Calculated band gaps, crystals of three elements

We calculate band gaps for 10 crystals of three elements with G0W0@r2SCAN, running VASP, and list the results below. The structures come from an earlier relaxation with HSE06+D3, a different method from the one used here. The column of mean atomic mass comes from the chemical formula alone.

| crystal | structure | band gap (eV) | mean atomic mass (u) |
|---|---|---|---|
| In8Se7S | R3m | 1.41 | 93.96 |
| AgCN | R3m | 5.80 | 44.63 |
| GaBN2 | P-6m2 | 3.05 | 27.14 |
| Al2TeSe | P-6m2 | 2.10 | 65.13 |
| In8SeS7 | R3m | 1.83 | 76.37 |
| V2Pd3S8 | P-3m1 | 2.13 | 52.12 |
| In2TeSe | P-3m1 | 1.14 | 109.05 |
| AlSbBr6 | C2/m | 4.82 | 78.52 |
| Mo4Se7S | R3m | 1.30 | 80.72 |
| AuCN | R3m | 5.57 | 74.33 |

We see a general tendency for a larger band gap to go with a lower mean atomic mass. Compare AlSbBr6 with Al2TeSe: the band gap of AlSbBr6 is larger (4.82 eV against 2.10 eV), and still its mean atomic mass is higher, at 78.52 u against 65.13 u. The band gap is largest for AgCN (5.80 eV) and smallest for In2TeSe (1.14 eV).